Crystals of the Cu3Au type compared by shear modulus, lattice parameter a and bulk modulus

The table lists the shear modulus, lattice parameter a and bulk modulus of 10 crystals of the Cu3Au type, all calculated with PBE in GPAW 26.7.0.

| crystal | shear modulus (GPa) | a (Å) | bulk modulus (GPa) |
|---|---|---|---|
| PtRu3 | 187.63 | 3.84 | 294.93 |
| TaCo3 | 141.40 | 3.64 | 249.03 |
| NbCo3 | 133.77 | 3.63 | 238.59 |
| FePd3 | 68.16 | 3.89 | 170.33 |
| LuAl3 | 63.24 | 4.19 | 79.88 |
| MnZn3 | 47.70 | 3.81 | 88.99 |
| LuGa3 | 38.15 | 4.22 | 69.23 |
| ScGa3 | 36.81 | 4.13 | 73.13 |
| Mg3In | 18.81 | 4.50 | 39.54 |
| LuTl3 | 12.90 | 4.74 | 46.21 |

Crystals with a larger lattice parameter a tend to have a lower bulk modulus. Not every pair fits, however. Compared with NbCo3, PtRu3 has the larger lattice parameter a, 3.84 Å against 3.63 Å, and still its bulk modulus of 294.93 GPa is higher than the 238.59 GPa of NbCo3.

Among the crystals, 3 contain lutetium. Their lattice parameter a averages 4.38 Å, while that of the others averages 3.92 Å. The comparison of PtRu3 with MnZn3 shows that a similar lattice parameter a (3.84 Å and 3.81 Å) does not imply a similar bulk modulus (294.93 GPa and 88.99 GPa).